# Crystals that contain phosphorus: calculated volume per atom and bulk modulus

In the table, calculated values of the volume per atom and bulk modulus are given for 13 crystals that contain phosphorus. The calculations were performed with VASP 6.6.1 at the AM05 level.

```
crystal             volume per atom (Å³)  bulk modulus (GPa)
B3PN2 (I-4m2)                      7.583                 275
B3PN2 (Imm2)                       7.627                 272
TiPN3 (Amm2)                      12.735                 183
HfPN3 (Amm2)                      14.184                 179
TiP (rock salt)                   14.910                 149
Al2PN (P3m1)                      14.945                 116
GaP (rock salt)                   16.376                 100
Ca3Ag3AsP2 (P-62m)                19.661                  74
GaP (wurtzite)                    20.115                  83
La2Be3P4 (P-6m2)                  21.741                  68
LaP (rock salt)                   26.752                  76
In3Sb2P (Imm2)                    31.537                  47
In4Sb3P (P-43m)                   32.422                  45
```

Of all entries, B3PN2 (I-4m2) has the highest bulk modulus and In4Sb3P the lowest, with 275 GPa and 45 GPa respectively. Crystals with a larger volume per atom tend to have a lower bulk modulus.

A departure from this tendency is seen for GaP (wurtzite) and Ca3Ag3AsP2. Although the volume per atom of GaP (wurtzite) (20.115 Å³) is larger than that of Ca3Ag3AsP2 (19.661 Å³), its bulk modulus is higher, at 83 GPa against 74 GPa. The 5 crystals that contain nitrogen have a mean bulk modulus of 205 GPa, while the mean for the others is 80 GPa.